# Calculated lattice parameter b, lattice parameter c and band gap of crystals of space group P2/c

Using the unnamed code, the lattice parameter b, lattice parameter c and band gap were calculated at the r2SCAN+rVV10 level for 8 crystals of space group P2/c, and the values are summarised in the following table. Mean atomic masses were computed from the chemical formulae and do not depend on the calculations.

| crystal | mean atomic mass (u) | b (Å) | c (Å) | band gap (eV) |
|---|---|---|---|---|
| SnSiO3 | 39.0 | 4.73 | 5.36 | 2.7 |
| YTaO4 | 55.6 | 5.43 | 5.29 | 4.6 |
| TaGaO4 | 52.4 | 5.56 | 4.95 | 4.1 |
| MgWO4 | 45.4 | 5.67 | 4.91 | 3.8 |
| LaTaO4 | 64.0 | 5.69 | 5.47 | 4.4 |
| MnWO4 | 50.5 | 5.72 | 4.97 | 1.3 |
| NiWSe4 | 93.1 | 6.93 | 6.05 | 0.0 |
| HfCl4 | 64.1 | 7.31 | 6.17 | 4.3 |

Values of the lattice parameter c range from 4.91 Å for MgWO4 to 6.17 Å for HfCl4. A higher mean atomic mass is, on the whole, accompanied by a larger lattice parameter c. TaGaO4 and SnSiO3 depart from this pattern: with 52.4 u against 39.0 u, TaGaO4 has the higher mean atomic mass, yet its lattice parameter c of 4.95 Å is smaller than the 5.36 Å found for SnSiO3.